**Table of maximum atomic spin moment and mean nearest-neighbour distance for films with (001) faces**

Below are 8 films with (001) faces. Their maximum atomic spin moment and mean nearest-neighbour distance come from calculations with PBE in GPAW.

```
crystal          crystal structure                     film  max. spin moment of an atom (μB)  mean nearest-neighbour distance (Å)
Mn2Fe5(001)                      –  10 Å, Mn at the surface                             3.431                                2.460
InNi2(001)                       –   7 Å, Ni at the surface                             0.249                                2.440
Co2Ir(001)                    C2/c                    4.2 Å                             1.877                                2.490
FeCo4(001)                    Immm                   18.9 Å                             2.615                                2.449
Fe2CuAuBi2(001)              P-4m2                    7.6 Å                             2.655                                2.704
Fe(001)                      Fd-3m                    4.4 Å                             2.899                                2.341
Sr3Mn2O5(001)                    –  13 Å, Mn at the surface                             4.375                                2.295
Mn2Fe2Ni(001)                    –   7 Å, Mn at the surface                             3.589                                2.517
```

Looking at the mean nearest-neighbour distance and the maximum atomic spin moment together, we find no clear relation between them. In the table, the mean nearest-neighbour distance ranges from 2.295 Å for Sr3Mn2O5(001) to 2.704 Å for Fe2CuAuBi2(001). So Fe2CuAuBi2(001) has the largest mean nearest-neighbour distance and Sr3Mn2O5(001) the smallest mean nearest-neighbour distance.